Computed electron mean free path at 300 K and lattice parameter a for crystals with the cubic Laves structure

The table lists the electron mean free path at 300 K and lattice parameter a of 16 crystals with the cubic Laves structure, calculated with r2SCAN in the unnamed plane-wave code. The mean atomic mass is taken from the formulas. It is not an output of the calculations.

```
crystal  electron mean free path at 300 K (nm)  mean atomic mass (u)  a (Å)
HfW2                                     17.54                182.06  7.586
LaPt2                                    10.02                176.36  7.824
LaIr2                                     6.70                174.45  7.702
SrPt2                                     5.80                159.26  7.820
ZrW2                                     15.85                152.97  7.630
LiPt2                                     8.70                132.37  7.379
TaNb2                                     4.94                122.25  7.629
Cu2Au                                    13.82                108.02  6.862
HfZn2                                     2.14                103.08  7.282
V2W                                       9.38                 95.24  6.962
NaIn2                                     4.28                 84.21  8.688
InCu2                                    19.25                 80.64  7.056
TaBe2                                     6.05                 66.32  6.508
CaNi2                                     6.16                 52.49  7.116
YAl2                                      7.64                 47.62  7.853
ScAl2                                     9.50                 32.97  7.557
```

The table shows no clear relation between lattice parameter a and electron mean free path at 300 K.